Using PET-OMAD-S as implemented in UPET, we computed the mean nearest-neighbour distance and density of 10 crystals that contain selenium. The table below summarizes these values. The mean atomic mass is included for reference and is obtained from the formula alone, not from the calculations.

```
crystal	structure	mean nearest-neighbour distance (Å)	density (g/cm³)	mean atomic mass (u)
Mg2SeS	Pmn2_1	2.478	2.7	39.9
Mg6Te3SeS2	P-62m	2.749	4.2	56.0
Mg3ZnSe4	Cmmm	2.684	4.8	56.8
NaInSe2	R-3m	2.824	5.2	73.9
Zn5CdTe2Se3S	Cm	2.452	5.4	80.3
Zn2TeSe	Cm	2.489	5.6	84.3
NaInTeSe	C2/m	2.847	5.2	86.1
SnSe	Pnma	2.759	6.4	98.8
SnSe	zinc blende	2.877	4.5	98.8
SnPb3Se4	Cmmm	3.016	7.8	132.0
```

Among these crystals, SnPb3Se4 has the largest mean nearest-neighbour distance at 3.016 Å, while Zn5CdTe2Se3S has the smallest at 2.452 Å. There is a broad tendency for the mean nearest-neighbour distance to be larger in crystals whose mean atomic mass is higher. An exception is Zn5CdTe2Se3S: its mean atomic mass is higher than that of Mg6Te3SeS2 (80.3 u against 56.0 u), yet its mean nearest-neighbour distance is smaller (2.452 Å against 2.749 Å).